The following table gives calculated values for 13 crystals of space group R3m: the densities of states near the Fermi level, obtained with LAK in VASP. The geometry of each crystal was taken from a previous relaxation with PBE. Unlike the other columns, the mean atomic mass comes from the formula alone and was not calculated. Some of these crystals exist only on paper, and calculations like these do not show which of them can be made.

| crystal | mean atomic mass (u) | DOS within 0.2 eV of the Fermi level (states/eV per atom) |
|---|---|---|
| Be4CdTeS4 | 40.4 | 0.105 |
| AlInB2As4 | 57.9 | 0.026 |
| AlCu3Ag | 65.1 | 0.281 |
| Ga5As4N | 66.2 | 0.058 |
| GeSn2C | 80.5 | 0.142 |
| In4As2PN | 81.8 | 0.076 |
| AlCu3Pt | 82.5 | 0.365 |
| GaCu3Ag3Sb | 88.2 | 0.248 |
| GaInSbAs | 95.3 | 0.073 |
| SnPbBiP | 141.5 | 0.388 |
| In5Bi3 | 150.1 | 0.432 |
| SnPbBiAs | 152.5 | 0.404 |
| SnPbBiSb | 164.2 | 0.449 |

There is a general trend in the table. When the density of states near the Fermi level is higher, the mean atomic mass is in most cases higher as well. Compare AlCu3Ag with GaInSbAs: the density of states near the Fermi level is higher for AlCu3Ag (0.281 states/eV per atom) than for GaInSbAs (0.073 states/eV per atom), while the mean atomic mass of AlCu3Ag (65.1 u) is lower than that of GaInSbAs (95.3 u). This is an exception to the tendency. If we take only the 4 crystals that contain bismuth, the mean density of states near the Fermi level is 0.418 states/eV per atom. The crystals outside this group give a mean of 0.153 states/eV per atom. The density of states near the Fermi level grows steadily down the group, as the series SnPbBiP 0.388 states/eV per atom, SnPbBiAs 0.404 states/eV per atom, SnPbBiSb 0.449 states/eV per atom shows.